This table contains the band gap and density of 14 crystals of space group C2 that contain selenium. All values were obtained from calculations with PBEsol in VASP 6.6.1.

```
crystal         band gap (eV)  density (g/cm³)
ZnCuAgSnSe4              0.00             5.77
CdAg2SnTe2Se2            0.00             5.96
Cd2CuAg3Sn2Se8           0.00             5.82
AlGaIn2Te2Se2            0.00             5.71
ZnCu2SnSe2S2             0.00             5.27
MgZnHg2Se4               0.26             6.32
AlGa3Ag4Te4Se4           0.40             5.75
Cu3PSe2S2                0.45             5.02
CdHg2Se3                 0.59             8.20
LiZnPTe2Se2              0.83             4.52
In2CdSe2S2               1.07             5.01
SiSe2                    1.38             3.35
Al3GaCd2Se8              1.75             4.73
Si3SeO8                  3.93             2.79
```

Among the 4 crystals that contain tin, the band gap averages 0.00 eV, whereas the remaining crystals average 1.07 eV. As a general tendency, rather than a rule, the crystals with a higher density are those with a smaller band gap. Compared with AlGaIn2Te2Se2, CdHg2Se3 has the higher density (8.20 g/cm³ against 5.71 g/cm³) and nevertheless the larger band gap (0.59 eV against 0.00 eV), contrary to the tendency.